For 13 films that contain aluminium, we calculated the mean nearest-neighbour distance, work function, surface energy and density of states near the Fermi level with PBE, running GPAW. Here is what came out.

| crystal | crystal structure | film | mean nearest-neighbour distance (Å) | work function (eV) | surface energy (J/m²) | DOS within 0.2 eV of the Fermi level (states/eV per atom) |
|---|---|---|---|---|---|---|
| TiAl(11-20) | WC type | 5.8 Å | 2.714 | 3.4 | 1.46 | 0.710 |
| TaAl(11-20) | WC type | 7.3 Å | 2.775 | 3.8 | 2.10 | 0.667 |
| AlIn(101) | P4/mmm | 7.7 Å | 2.985 | 3.9 | 0.38 | 0.422 |
| Al3Ag(010) | C2/m | 8.9 Å | 2.745 | 4.0 | 0.81 | 0.350 |
| TiAl2(100) | Cmmm | 7.9 Å | 2.756 | 4.2 | 1.74 | 0.779 |
| Al3Ga(100) | P2_1/m | 19.9 Å | 2.832 | 4.2 | 0.64 | 0.396 |
| TaAl12(001) | Im-3 | 3.8 Å | 2.720 | 4.2 | 1.16 | 0.727 |
| Al3In(100) | I4/mmm | 4.2 Å | 2.901 | 4.3 | 0.65 | 0.608 |
| AlCu(110) | P4/mmm | 10.3 Å | 2.602 | 4.5 | 1.12 | 0.376 |
| Al3NiRu(110) | I4mm | 6.5 Å | 2.502 | 4.6 | 1.54 | 0.482 |
| AlFe3(110) | Fm-3m | 8.1 Å | 2.456 | 4.7 | 2.14 | 1.003 |
| Al2NiPt(100) | Pmn2_1 | 8.3 Å | 2.495 | 4.7 | 1.60 | 0.449 |
| AlGaCo2(110) | P4/mmm | 8.1 Å | 2.450 | 4.8 | 1.78 | 0.773 |

On the whole, the work function goes down as the mean nearest-neighbour distance goes up, although some crystals may not fit the trend. Al3In(100) and TiAl(11-20) go against this. The mean nearest-neighbour distance of Al3In(100) is larger (2.901 Å versus 2.714 Å), but its work function, 4.3 eV, is larger than the 3.4 eV of TiAl(11-20). The mean nearest-neighbour distance is largest for AlIn(101) and smallest for AlGaCo2(110), with values of 2.985 Å and 2.450 Å.